A table of outward shift of the neighbours and maximum shift of a host atom for point defects in crystals that contain arsenic

The table lists outward shift of the neighbours and maximum shift of a host atom for 17 point defects in crystals that contain arsenic. All values were obtained from PBEsol calculations in the unnamed plane-wave code.

| crystal | crystal structure | defect | mean outward shift of neighbours (Å) | max. shift of a host atom (Å) |
|---|---|---|---|---|
| In7As5P2 | R3m | In vacancy (site 2 of 7), cell of 41 atoms | −0.373 | 0.381 |
| CuPtAsS2 | Cmc2_1 | S vacancy (next to 1 As, 2 Cu and 1 Pt), cell of 29 atoms | 0.140 | 0.440 |
| Al2In3As5 | R3m | In-on-Al antisite (site 1 of 2), cell of 40 atoms | 0.125 | 0.148 |
| Ga2InSbAs2 | Imm2 | Ga-on-In antisite, −1% biaxial strain in the (001) plane, cell of 30 atoms | −0.132 | 0.138 |
| RuAs2 | Pnnm | As-on-Ru antisite, cell of 24 atoms | 0.135 | 0.173 |
| CsCd4As3 | R-3m | Cs vacancy, cell of 31 atoms | −0.009 | 0.044 |
| In2Ag2AsBr | Pmn2_1 | In vacancy (next to 2 Ag and 2 As), cell of 23 atoms | −0.100 | 0.398 |
| Ga3In3As5P | R3 | As-on-Ga antisite, cell of 24 atoms | 0.113 | 0.153 |
| Ta5As4 | I4/m | Ta vacancy (12-fold site), cell of 26 atoms | −0.041 | 0.059 |
| Nb2AsC | P6_3/mmc | As-on-C antisite, cell of 32 atoms | 0.224 | 0.226 |
| AlGa4SbAs4 | Cm | Sb-on-Ga antisite (site 1 of 4), cell of 30 atoms | 0.263 | 0.392 |
| Ga2AsP | Cm | P vacancy, −0.75% biaxial strain in the (11-20) plane, cell of 35 atoms | −0.234 | 0.760 |
| AlAs | rock salt | Al vacancy, cell of 53 atoms | 0.042 | 0.057 |
| CuGeAsSe | R3m | Cu-on-As antisite, cell of 28 atoms | −0.057 | 0.242 |
| GaInAs2 | P3m1 | Ga-on-As antisite (next to 1 Ga and 3 In), cell of 32 atoms | −0.006 | 0.098 |
| Ga5As4P | Cm | As vacancy (site 1 of 4), cell of 29 atoms | −0.240 | 0.758 |
| GaB2As2N | P3m1 | B vacancy (next to 1 N), cell of 53 atoms | 0.216 | 0.216 |

Within this table, outward shift of the neighbours gives little indication of maximum shift of a host atom. The largest outward shift of the neighbours in the table belongs to the Sb-on-Ga antisite in AlGa4SbAs4 (0.263 Å), the smallest to the In vacancy in In7As5P2 (−0.373 Å).